The table below lists the band gaps of 9 crystals that contain indium, as calculated with PBEsol+D3(BJ) in SIESTA. The crystal structures had been relaxed with r2SCAN before these calculations were made. The mean atomic mass did not come from the calculations. It was obtained directly from the formula of each crystal.

| crystal | structure | mean atomic mass (u) | band gap (eV) |
|---|---|---|---|
| AlIn2Sb3 | I-4m2 | 104 | 0.186 |
| InAs | wurtzite | 95 | 0.000 |
| AlIn2BSb4 | Cm | 94 | 0.000 |
| In2CdSnAs3P | Cm | 90 | 0.000 |
| Al2In2As3P | Amm2 | 67 | 0.916 |
| Al2In2As3P | P1 | 67 | 0.956 |
| Al2In2As3P | Fmm2 | 67 | 0.943 |
| Al2In2As3P | Pmm2 | 67 | 0.939 |
| InAlN2 | P3m1 | 42 | 0.756 |

Splitting the table gave a mean band gap of 0.751 eV for the 5 crystals that contain phosphorus and of 0.235 eV for the others. A lower mean atomic mass was usually found in the crystals whose band gap was larger. This tendency did not hold for Al2In2As3P (P1) and InAlN2. Although Al2In2As3P (P1) had the larger band gap (0.956 eV against 0.756 eV), its mean atomic mass of 67 u was higher than the 42 u of InAlN2.